Survey of crystals that contain tin with respect to Debye temperature, volume per atom, refractive index and static permittivity

Listed below are 6 crystals that contain tin together with their Debye temperature, volume per atom, refractive index and static permittivity. Each value is the result of a PBEsol calculation performed in the unnamed code.

| crystal | structure | elastic Debye temperature (K) | volume per atom (Å³) | long-wavelength refractive index | static relative permittivity |
|---|---|---|---|---|---|
| Si3GeSn2N8 | Cc | 591.2 | 12.71 | 2.3 | 10.98 |
| Si3Ge2SnN8 | Cc | 655.8 | 12.06 | 2.2 | 9.87 |
| Ba2TiSnO6 | Fm-3m | 547.3 | 13.23 | 2.3 | 32.15 |
| SnSiO4 | F-43m | 348.9 | 22.37 | 1.5 | 4.43 |
| Si6GeSn5N16 | P1 | 551.6 | 13.02 | 2.3 | 11.84 |
| Si3Sn3N8 | Cc | 515.0 | 13.37 | 2.3 | 13.11 |

Without exception, the order of the crystals by Debye temperature is the reverse of their order by volume per atom. The mean Debye temperature is 599.5 K for the 3 crystals that contain germanium and 470.4 K for all other crystals in the table.